## Density of states near the Fermi level, work function and surface energy of films that contain tellurium

The density of states near the Fermi level, work function and surface energy listed here for 14 films that contain tellurium are calculated values. We obtained them with PBE in SIESTA.

| crystal | crystal structure | film | DOS within 0.2 eV of the Fermi level (states/eV per atom) | work function (eV) | surface energy (J/m²) |
|---|---|---|---|---|---|
| ZrTe(100) | Pnma | 3.7 Å | 1.7 | 4.13 | 1.2 |
| CoTe2(110) | Pa-3 | 6.7 Å | 0.9 | 4.68 | 0.7 |
| Ti3Te4(001) | C2/m | 6.2 Å | 0.9 | 4.71 | 0.7 |
| CoNiTe4(10-10) | P-3m1 | 6.6 Å | 0.8 | 4.81 | 0.5 |
| InCuTe2(010) | C2/m | 6.2 Å | 0.8 | 4.43 | 0.4 |
| CrNiTe2(11-20) | P-3m1 | 8.0 Å | 0.8 | 4.52 | 0.5 |
| IrTe2(10-11) | CdI2 type | 8.6 Å | 0.7 | 4.78 | 0.6 |
| PdTeSe(010) | P2_1/c | 12.8 Å | 0.6 | 4.77 | 0.3 |
| NiTe2(11-20) | CdI2 type | 9.7 Å | 0.6 | 4.58 | 0.6 |
| InPbTe2(11-20) | R-3m | 4.5 Å | 0.5 | 4.20 | 0.2 |
| Au2Ge2Te5(11-20) | P-3m1 | 8.4 Å | 0.4 | 4.63 | 0.3 |
| Cr3Te4(001) | C2/m | 18.4 Å | 0.4 | 4.66 | 0.8 |
| CdTe(110) | rock salt | 10.7 Å | 0.4 | 4.62 | 0.4 |
| Pt3Te4(10-11) | R-3m | 3.5 Å | 0.3 | 4.96 | 0.5 |

Knowing the work function of a crystal in this table tells you little about its density of states near the Fermi level. Of the crystals listed, Pt3Te4(10-11) has the largest work function (4.96 eV) and ZrTe(100) the smallest (4.13 eV).